For 11 crystals that contain iron, the maximum atomic spin moment, shear modulus and degree of spin polarisation near the Fermi level were computed at the PBEsol level in the unnamed plane-wave code and are listed here.

| crystal | structure | max. spin moment of an atom (μB) | shear modulus (GPa) | degree of spin polarisation (%) |
|---|---|---|---|---|
| Ba2Fe2Se2OF2 | I4/mmm | 3.289 | 34.56 | 55.3 |
| Fe2CoPt5 | I4/mmm | 3.122 | 111.50 | 38.7 |
| Fe2IrSn | F-43m | 2.905 | 39.58 | 9.9 |
| Fe2Co3Pd3 | Fmmm | 2.902 | 97.58 | 67.7 |
| Fe2PtSn | F-43m | 2.896 | 32.49 | 39.5 |
| Fe2Co3Pt3 | Fmmm | 2.867 | 111.47 | 52.1 |
| Fe2CoNi5 | Pmmm | 2.762 | 115.11 | 53.9 |
| Fe4Co3Ni | Im-3m | 2.677 | 64.92 | 70.9 |
| Fe2Co3Ni3 | Fmmm | 2.654 | 106.97 | 59.2 |
| Fe3As | Pm-3n | 2.277 | 82.64 | 32.8 |
| AlFe2Sn | Heusler | 0.181 | 96.94 | 32.4 |

The highest shear modulus in the table was found for Fe2CoNi5, at 115.11 GPa. The lowest shear modulus was that of Fe2PtSn, at 32.49 GPa. No clear trend linked the maximum atomic spin moment to the shear modulus in this set of crystals. Fe2Co3Pd3 and Fe2PtSn had nearly the same maximum atomic spin moment (2.902 μB and 2.896 μB) but clearly different shear moduli (97.58 GPa and 32.49 GPa).